# A look at Poisson's ratio and transverse speed of sound in crystals of space group C2/m

Here 10 crystals of space group C2/m are set side by side by their Poisson's ratio and transverse speed of sound. Every value was computed with SevenNet-0+D3(BJ) using SevenNet 0.13.0.

```
crystal     Poisson's ratio  transverse speed of sound (km/s)
Si6GeSnO16             0.25                             5.712
Sr2HfSnO6              0.30                             3.195
Y2Cu3BiO6              0.42                             1.849
ScInCu2O4              0.39                             2.342
ScInO3                 0.38                             2.554
ScAlCu2O4              0.33                             3.356
LuAl2GaO6              0.28                             3.650
ScGaCu2O4              0.37                             2.794
Sc3AlIn2N6             0.30                             3.978
AlInO3                 0.32                             3.397
```

The Poisson's ratio and the transverse speed of sound tend to pull in opposite directions: where the Poisson's ratio is higher, the transverse speed of sound is usually lower. Not every crystal follows suit. Although AlInO3 exceeds Sr2HfSnO6 in Poisson's ratio, with 0.32 against 0.30, its transverse speed of sound of 3.397 km/s is higher than that of Sr2HfSnO6, which is 3.195 km/s. Taken as a group, the 4 crystals that contain copper reach an average Poisson's ratio of 0.38, whereas the rest average 0.30.